Below are band gap and electronic permittivity of 13 crystals that contain oxygen, calculated with PBEsol using VASP.

```
crystal           structure  band gap (eV)  electronic relative permittivity
MgSnO3     cubic perovskite           0.94                              4.23
SrTi2SnO6             Fm-3m           1.41                              7.94
Sr2TiPbO6              I4/m           1.72                              5.82
YBiO3                 P-3m1           2.05                              6.12
Ca4S3O                Pm-3m           2.11                              5.05
HfTiPb2O6              I4/m           2.12                              7.44
Zr2HfTiO8              Imm2           2.56                              5.65
ZrHf2TiO8              Imm2           2.58                              5.55
LiScO2             I4_1/amd           3.87                              4.32
LiLa2TaO6            P2_1/c           3.90                              4.82
K2SrC2O6               R-3m           3.93                              2.55
LiAlO2               Pna2_1           4.93                              2.84
Li3TaO4              Pmn2_1           5.19                              3.20
```

Where the band gap is larger, the electronic permittivity is mostly lower. An exception: HfTiPb2O6 has a larger band gap than MgSnO3 (2.12 eV, 0.94 eV), and still its electronic permittivity is higher (7.44, 4.23). The largest band gap belongs to Li3TaO4 (5.19 eV) and the smallest to MgSnO3 (0.94 eV).

Measured band gaps are usually larger than those calculated with PBEsol.